**Calculated band gap and lattice parameter a of crystals of space group P-43m that contain nitrogen**

The table lists the band gap and lattice parameter a of 6 crystals of space group P-43m that contain nitrogen, calculated with rSCAN in VASP.

| crystal | band gap (eV) | a (Å) |
|---|---|---|
| GaIn3N4 | 0.303 | 4.8722 |
| AlIn3N4 | 0.881 | 4.8311 |
| ScIn3N4 | 1.451 | 4.9648 |
| ScB3N4 | 3.314 | 3.9639 |
| InB3N4 | 3.869 | 4.0050 |
| AlB3N4 | 4.185 | 3.8153 |

At 4.185 eV, the band gap of AlB3N4 is the largest in the table. At 0.303 eV, that of GaIn3N4 is the smallest. Lattice parameter a and band gap tend to move in opposite directions, a larger lattice parameter a mostly paired with a smaller band gap. Exceptions exist. For ScIn3N4, the lattice parameter a is 4.9648 Å and the band gap 1.451 eV, for GaIn3N4 they are 4.8722 Å and 0.303 eV, so the lattice parameter a of ScIn3N4 is larger while its band gap is larger. Averaged over the 3 crystals that contain boron, the band gap is 3.789 eV, against 0.878 eV for the others.